The gap between filled and empty levels and defect formation energy of point defects in crystals that contain zinc

Using PBEsol calculations run in the unnamed code, the gap between filled and empty levels and defect formation energy were determined for 19 point defects in crystals that contain zinc. The results are shown below.

```
crystal,crystal structure,defect,gap between filled and empty levels (eV),defect formation energy (eV)
Mg3Zn2O5,R-3m,"Mg-on-Zn antisite, cell of 40 atoms",2.554,-2.86
MgZnO2,P3m1,"O vacancy (next to 1 Mg and 3 Zn), cell of 35 atoms",2.031,4.31
ZnCd3S4,P-42m,"S vacancy, −0.5% biaxial strain in the (001) plane, cell of 31 atoms",1.876,2.53
MgZn2O3,I-4m2,"Mg-on-Zn antisite, −2.4% biaxial strain in the (001) plane, cell of 30 atoms",1.528,-2.35
ZnCd3SeS3,Ima2,"S vacancy (site 2 of 2), cell of 31 atoms",1.345,2.77
InGaZnO4,R3m,"In-on-Ga antisite, cell of 28 atoms",1.090,1.39
Mg2ZnO3,P-3m1,"O vacancy (next to 6 Mg), cell of 23 atoms",1.072,6.71
MgZnCd2TeS3,Pm,"Cd-on-Zn antisite, cell of 32 atoms",1.050,0.38
Zn3HgS4,P-4m2,"S-on-Hg antisite, +1.2% biaxial strain in the (001) plane, cell of 32 atoms",0.899,2.17
CaZn5O6,P3m1,"O vacancy (site 2 of 6), cell of 35 atoms",0.861,3.95
ZnCdSi2O6,R3,"Si interstitial, cell of 41 atoms",0.588,5.90
Zn3Hg2S5,R3m,"Hg-on-Zn antisite (site 3 of 3), cell of 30 atoms",0.252,1.24
Zn3Hg2Se5,Imm2,"Zn-on-Hg antisite, cell of 30 atoms",0.238,-0.88
ZnCdO2,Pmn2_1,"O interstitial, cell of 33 atoms",0.130,1.34
ZnCr2Se2O2,Cm,"Se vacancy (site 1 of 3), cell of 27 atoms",0.049,2.74
Zn2CdHg2Te5,Imm2,"Hg interstitial, cell of 31 atoms",0.000,1.44
Zn2Hg3Te4Se,R3m,"Cu interstitial, cell of 31 atoms",0.000,1.42
Mg3Zn2S5,I4/mmm,"Mg vacancy (site 2 of 2), cell of 49 atoms",0.000,4.80
ZnCd2Hg3Te3S3,Cm,"Te-on-Hg antisite (site 2 of 2), cell of 36 atoms",0.000,1.77
```

The defect formation energy ranges from -2.86 eV for the Mg-on-Zn antisite in Mg3Zn2O5 to 6.71 eV for the O vacancy in Mg2ZnO3. No clear relation between the defect formation energy and the gap between filled and empty levels is apparent in this table. The S vacancy in ZnCd3SeS3 and the Se vacancy in ZnCr2Se2O2 have almost the same defect formation energy, 2.77 eV and 2.74 eV, yet their values of the gap between filled and empty levels differ clearly, at 1.345 eV and 0.049 eV.

The energies listed are for neutral defects, where atoms are exchanged with the pure elements.